Longitudinal speed of sound, transverse speed of sound, Young's modulus and bulk modulus: results for crystals of space group Cm

We ran MACE-MPA-0 calculations in MACE 0.3.16 for 7 crystals of space group Cm. The table shows the resulting longitudinal speed of sound, transverse speed of sound, Young's modulus and bulk modulus.

```
crystal      longitudinal speed of sound (km/s)  transverse speed of sound (km/s)  Young's modulus (GPa)  bulk modulus (GPa)
Si3Sn3Pb4                                   2.9                              1.31                  30.57                  40
Cu2HgSnSe3S                                 3.5                              1.72                  47.96                  52
MgZnSe2                                     4.3                              2.21                  51.94                  49
AlGa2In2As5                                 4.3                              2.28                  67.29                  59
Fe2Ni2Pt                                    5.0                              2.45                 181.12                 187
Ca5CdO6                                     5.9                              2.94                  78.38                  80
Sc2NbSbO8                                   7.2                              3.55                 142.56                 146
```

Crystals with a higher bulk modulus mostly have a higher Young's modulus as well. Compare Cu2HgSnSe3S and MgZnSe2. Cu2HgSnSe3S has a higher bulk modulus (52 GPa, against 49 GPa for MgZnSe2), but a lower Young's modulus (47.96 GPa, against 51.94 GPa). Fe2Ni2Pt has the highest Young's modulus, at 181.12 GPa. Si3Sn3Pb4 has the lowest Young's modulus, at 30.57 GPa.